This table covers 10 crystals that contain arsenic. The columns give formation energy and mean nearest-neighbour distance, calculated with PET-OMat-S using UPET.

```json
[
  {"crystal": "Sn3As4", "structure": "P6_3/m", "formation energy (eV/atom)": 0.14, "mean nearest-neighbour distance (Å)": 2.6787},
  {"crystal": "Al2In2Sb3As", "structure": "Imm2", "formation energy (eV/atom)": 0.04, "mean nearest-neighbour distance (Å)": 2.7760},
  {"crystal": "GaIn5SbAs4P", "structure": "Pm", "formation energy (eV/atom)": -0.19, "mean nearest-neighbour distance (Å)": 2.6223},
  {"crystal": "Al2In5Sb2As5", "structure": "R3m", "formation energy (eV/atom)": -0.22, "mean nearest-neighbour distance (Å)": 2.6227},
  {"crystal": "In3AsP2", "structure": "P3m1", "formation energy (eV/atom)": -0.23, "mean nearest-neighbour distance (Å)": 2.5948},
  {"crystal": "Ga3In3SbAs5", "structure": "Pm", "formation energy (eV/atom)": -0.23, "mean nearest-neighbour distance (Å)": 2.5722},
  {"crystal": "AlIn6As5P2", "structure": "Cm", "formation energy (eV/atom)": -0.26, "mean nearest-neighbour distance (Å)": 2.5744},
  {"crystal": "Ga2InAsP2", "structure": "I-4m2", "formation energy (eV/atom)": -0.31, "mean nearest-neighbour distance (Å)": 2.4523},
  {"crystal": "SrRu2As2", "structure": "I4/mmm", "formation energy (eV/atom)": -0.64, "mean nearest-neighbour distance (Å)": 2.6281},
  {"crystal": "Ta2Nb2AsP3", "structure": "Cm", "formation energy (eV/atom)": -0.86, "mean nearest-neighbour distance (Å)": 2.5507}
]
```

The formation energy ranges from -0.86 eV/atom for Ta2Nb2AsP3 to 0.14 eV/atom for Sn3As4. On the whole, the formation energy follows the mean nearest-neighbour distance upward. SrRu2As2 and Ga3In3SbAs5 go against the tendency. The mean nearest-neighbour distance is larger for SrRu2As2, at 2.6281 Å against 2.5722 Å. Its formation energy is still lower, at -0.64 eV/atom against -0.23 eV/atom. For the 7 crystals that contain indium, the mean formation energy is -0.20 eV/atom. For the rest it is -0.45 eV/atom. The mean nearest-neighbour distance hardly separates GaIn5SbAs4P (2.6223 Å) from SrRu2As2 (2.6281 Å). The formation energy does, at -0.19 eV/atom and -0.64 eV/atom. Calculations of this kind do not show whether all of these crystals can be made. Some exist only on paper.